The following 9 films that contain nitrogen were calculated with PBE in VASP. The table gives their maximum atomic spin moment, work function, surface energy and density of states near the Fermi level.

| crystal | crystal structure | film | max. spin moment of an atom (μB) | work function (eV) | surface energy (J/m²) | DOS within 0.2 eV of the Fermi level (states/eV per atom) |
|---|---|---|---|---|---|---|
| GdN(001) | rock salt | 10.0 Å | 6.80 | 2.642 | 0.86 | 0.016 |
| ZrHfCrN3(110) | I4mm | 9.0 Å | 3.22 | 2.638 | 1.18 | 0.239 |
| Ti2CrN3(010) | Immm | 4.2 Å | 2.47 | 3.342 | 1.08 | 0.434 |
| VBiN2F2(010) | Cmmm | 11.3 Å | 1.09 | 4.910 | 0.17 | 0.561 |
| TaFeN2(11-20) | P-6m2 | 7.4 Å | 3.16 | 4.166 | 1.62 | 0.563 |
| TiWCN(11-20) | P3m1 | 5.8 Å | 0.14 | 4.215 | 2.98 | 0.657 |
| AlFe6AsN2(100) | I-42m | 10.4 Å | 2.09 | 4.139 | 1.71 | 0.881 |
| Fe2N(001) | Pbcn | 4.7 Å | 2.27 | 3.938 | 1.37 | 1.059 |
| TbN(001) | rock salt | 4.9 Å | 5.82 | 1.909 | 1.04 | 2.722 |

At 6.80 μB, the maximum atomic spin moment of GdN(001) is the largest in the set. The maximum atomic spin moment of TiWCN(11-20), 0.14 μB, is the smallest. As a rule, the work function falls as the maximum atomic spin moment rises, although individual crystals deviate. The tendency does not hold for TaFeN2(11-20) and Fe2N(001). Although TaFeN2(11-20) has a larger maximum atomic spin moment (3.16 μB against 2.27 μB), its work function is larger (4.166 eV against 3.938 eV). Despite a similar maximum atomic spin moment of 3.22 μB for ZrHfCrN3(110) and 3.16 μB for TaFeN2(11-20), the two differ in work function: 2.638 eV against 4.166 eV.